Electron affinity and minimum direct gap for a set of films that contain oxygen

For 6 films that contain oxygen, the electron affinity and minimum direct gap were calculated with SCAN, using VASP, and are collected in the table below. Before these calculations, the structures had been relaxed with PBE.

```
crystal      crystal structure                    film  electron affinity (eV)  minimum direct gap (eV)
SnO2(0001)              P3_221                   6.4 Å                    6.68                      1.8
GeO2(001)             P4_12_12                   9.1 Å                    6.24                      2.2
NbVO5(010)                  Cm                   5.6 Å                    5.16                      2.4
TiO2(001)                 Pbcn                   9.9 Å                    4.46                      2.9
Ga2O3(0001)                  –  9 Å, Ga at the surface                    4.06                      3.2
Al2O3(0001)               R-3c                   4.4 Å                    1.94                      4.0
```

Sorted by minimum direct gap, the crystals stand in exactly the reverse order of that by electron affinity, without exception. Of the crystals in the table, SnO2(0001) has the largest electron affinity (6.68 eV) and Al2O3(0001) has the smallest electron affinity (1.94 eV).